Results for films with (11-20) faces: electron affinity and band gap

What follows is a table of 13 films with (11-20) faces together with their electron affinity and band gap, each value calculated with PBEsol in Quantum ESPRESSO.

```json
[
  {"crystal": "GaIn4As5(11-20)", "crystal structure": "R3m", "film": "6.4 Å", "electron affinity (eV)": 4.59, "band gap (eV)": 0.3},
  {"crystal": "Al3In2SbAs4(11-20)", "crystal structure": "R3m", "film": "4.2 Å", "electron affinity (eV)": 3.74, "band gap (eV)": 1.6},
  {"crystal": "In5SbAs3P(11-20)", "crystal structure": "R3m", "film": "8.7 Å", "electron affinity (eV)": 4.03, "band gap (eV)": 0.9},
  {"crystal": "ZnCdHgS3(11-20)", "crystal structure": "P3m1", "film": "4.0 Å", "electron affinity (eV)": 4.01, "band gap (eV)": 1.9},
  {"crystal": "Zn2SeS(11-20)", "crystal structure": "P3m1", "film": "7.8 Å", "electron affinity (eV)": 3.59, "band gap (eV)": 2.4},
  {"crystal": "YScIn2N4(11-20)", "crystal structure": "–", "film": "7 Å, Y at the surface", "electron affinity (eV)": 3.01, "band gap (eV)": 1.2},
  {"crystal": "CdHgS2(11-20)", "crystal structure": "P3m1", "film": "4.2 Å", "electron affinity (eV)": 4.02, "band gap (eV)": 1.8},
  {"crystal": "Mg3ZnSe4(11-20)", "crystal structure": "R-3m", "film": "9.6 Å", "electron affinity (eV)": 4.16, "band gap (eV)": 0.7},
  {"crystal": "Ga2PN(11-20)", "crystal structure": "P3m1", "film": "5.3 Å", "electron affinity (eV)": 4.40, "band gap (eV)": 1.0},
  {"crystal": "AlInSbAs(11-20)", "crystal structure": "R3m", "film": "8.7 Å", "electron affinity (eV)": 4.06, "band gap (eV)": 0.9},
  {"crystal": "MgZnSe2(11-20)", "crystal structure": "P3m1", "film": "4.1 Å", "electron affinity (eV)": 3.34, "band gap (eV)": 2.9},
  {"crystal": "LiNbS3(11-20)", "crystal structure": "R-3", "film": "6.1 Å", "electron affinity (eV)": 5.50, "band gap (eV)": 0.9},
  {"crystal": "Al4GaSb2P3(11-20)", "crystal structure": "R3m", "film": "4.1 Å", "electron affinity (eV)": 3.85, "band gap (eV)": 1.7}
]
```

In general, a larger electron affinity goes along with a smaller band gap in these crystals, with some exceptions. The comparison between ZnCdHgS3(11-20) and YScIn2N4(11-20) departs from this pattern, since ZnCdHgS3(11-20) has the larger electron affinity, 4.01 eV against 3.01 eV, while its band gap is larger, 1.9 eV against 1.2 eV.